Quantum ESPRESSO calculations with BLYP gave the band gap, electron affinity and ionisation energy of the 6 films that contain sulfur tabulated below. The crystal structures were relaxed beforehand with PBEsol.

```
crystal         crystal structure                     film  band gap (eV)  electron affinity (eV)  ionisation energy (eV)
SrS(001)                        –  15 Å, Sr at the surface            2.5                    1.78                   4.305
Sr3Pb2S5(001)                   –  15 Å, Pb at the surface            1.4                    2.92                   4.356
Pb3SeS2(11-20)              P-3m1                    8.4 Å            1.2                    3.12                   4.364
CdS(11-20)               wurtzite                    8.3 Å            1.8                    4.04                   5.884
Sr3Cd2S5(001)                   –  15 Å, Cd at the surface            0.4                    5.38                   5.790
Sr3Zn2S5(001)                   –  15 Å, Zn at the surface            0.2                    6.06                   6.283
```

- SrS(001) has the largest band gap in the table (2.5 eV), Sr3Zn2S5(001) the smallest band gap (0.2 eV).
- Electron affinity and band gap tend to run opposite ways: a larger electron affinity mostly means a smaller band gap.
- CdS(11-20) is an exception: its electron affinity is larger than that of Sr3Pb2S5(001) (4.04 eV against 2.92 eV), yet its band gap is larger (1.8 eV against 1.4 eV).